The following values are calculated, not measured: density and minimum optical phonon frequency for 12 crystals of three elements, obtained with PET-OMAD-S in UPET 0.3.1. Note that the mean atomic mass column comes from the chemical formula, not from the calculations.

```
crystal               density (g/cm³)  min. optical phonon at Γ (cm⁻¹)  mean atomic mass (u)
B3SbN4 (P-43m)                  5.228                            −78.6                 26.28
MgZnO2 (P-6m2)                  4.516                            194.3                 30.42
WSO6 (P4/mmm)                   5.432                           −710.5                 38.99
GaCuC (half-Heusler)            7.329                             64.9                 48.43
TiSnN2 (R-3m)                   6.699                           −137.9                 48.65
AlInS2 (C2/c)                   3.688                             27.5                 51.48
Zn4SeS3 (P3m1)                  4.535                             48.3                 54.58
CaRu2P2 (I4/mmm)                6.466                            163.6                 60.83
PbHCl (P6_3/mmc)                7.098                             30.6                 81.22
Zn2TeSe (R-3m)                  6.849                             18.2                 84.33
Ta4Ge3C (Pm)                   12.506                           −141.1                119.21
InAg6Au (P4/mmm)               11.581                             69.5                119.88
```

WSO6 shows the lowest minimum optical phonon frequency (−710.5 cm⁻¹), and MgZnO2 the highest (194.3 cm⁻¹). I see no clear relation between the minimum optical phonon frequency and the density in this table.

In the table above, negative phonon frequencies denote imaginary frequencies. An imaginary frequency indicates that the structure is not stable in this form.